For 8 crystals of space group Cmmm the table gives formation energy and band gap, each value calculated at the vdW-DF level with SIESTA.

| crystal | formation energy (eV/atom) | band gap (eV) |
|---|---|---|
| HfSiO4 | -3.151 | 1.9 |
| Hf4C3O | -1.545 | 0.0 |
| Ba2SrZrTi2O9 | -3.482 | 2.0 |
| TiSiO4 | -3.029 | 1.1 |
| Ba2SrTi2SnO9 | -3.053 | 2.2 |
| Ba2SrHfTi2O9 | -3.505 | 2.0 |
| Ti4C3O | -1.488 | 0.0 |
| Nb4CN3 | -1.056 | 0.0 |

With formation energies of -3.029 eV/atom and -3.053 eV/atom, TiSiO4 and Ba2SrTi2SnO9 are practically level, while their band gaps, 1.1 eV and 2.2 eV, differ clearly. On the whole, the higher the formation energy, the smaller the band gap, as a rule rather than without fail. Compare Ba2SrTi2SnO9 with Ba2SrZrTi2O9. The formation energy is higher for Ba2SrTi2SnO9 (-3.053 eV/atom against -3.482 eV/atom), but the band gap of Ba2SrTi2SnO9 is larger (2.2 eV against 2.0 eV). Of the crystals here, 3 contain carbon. Their mean band gap is 0.0 eV, against 1.8 eV for the others. These calculations don't tell us whether all of these crystals can actually be made, and some of them exist only on paper.